## Calculated formation energy and density of crystals that contain boron

The following 9 crystals that contain boron are listed with their formation energy and density, as calculated with PBE in the program VASP.

\begin{tabular}{lrrr}
\hline
crystal & structure & formation energy (eV/atom) & density (g/cm³) \\
\hline
NiB & Cmcm & -0.2432 & 7.13 \\
Li4B2O5 & C2/c & -2.2940 & 2.14 \\
InBN2 & P3m1 & 0.1985 & 5.94 \\
Ni5B & I4/mmm & 0.0506 & 8.03 \\
Li6Si2B & P-62m & 0.0459 & 1.52 \\
Al2NiB6 & R-3m & -0.0125 & 3.92 \\
Nb5MoB3C3 & P3m1 & -0.4578 & 7.51 \\
Al2CoB6 & R-3m & -0.0285 & 3.96 \\
Mg2TiB6 & C2/m & -0.3949 & 3.23 \\
\hline
\end{tabular}

Of the crystals in the table, InBN2 has the highest formation energy at 0.1985 eV/atom, and Li4B2O5 has the lowest, at -2.2940 eV/atom. The density does not follow the formation energy in any clear way for these crystals. Volumes from PBE are usually a little larger than measured ones, which makes the densities slightly too low.